Computed formation energy and density of selected crystals that contain titanium

Listed are 10 crystals that contain titanium together with their formation energy and density. The values were calculated in GPAW with r2SCAN. The mean atomic mass in the table is not a result of the calculations but follows directly from the chemical formula.

| crystal | structure | formation energy (eV/atom) | density (g/cm³) | mean atomic mass (u) |
|---|---|---|---|---|
| TiCo2Ir | P4/mmm | -0.340 | 12.1 | 89.49 |
| Ti3Ag | Pm-3n | 0.014 | 6.2 | 62.87 |
| Ti6GaSb | P-6m2 | -0.368 | 5.9 | 59.84 |
| HfTi2TaSi8 | Pm | -0.475 | 6.3 | 56.65 |
| Hf2TiSnO8 | I-42m | -3.089 | 8.3 | 54.30 |
| TiVSiGe | Pmmm | -0.358 | 5.7 | 49.88 |
| Zr5TiN6 | Pmmm | -1.922 | 7.0 | 49.00 |
| CaTiO3 | Amm2 | -3.367 | 3.9 | 27.19 |
| TiO2 | rutile | -3.292 | 4.2 | 26.62 |
| TiO2 | fluorite | -3.029 | 4.8 | 26.62 |

- Crystals with a higher density tend, on the whole, to have a higher mean atomic mass as well.
- One departure from this pattern concerns Hf2TiSnO8 and Ti3Ag. The density of Hf2TiSnO8 is higher (8.3 g/cm³ against 6.2 g/cm³), while its mean atomic mass is lower (54.30 u against 62.87 u).
- Ti3Ag has heavier atoms than Hf2TiSnO8 and is nevertheless less dense. The explanation lies in the space they occupy, with a volume per atom of 16.7 Å³ compared with 10.9 Å³.
- At the upper end of the density values stands TiCo2Ir, with 12.1 g/cm³. At the lower end stands CaTiO3, with 3.9 g/cm³.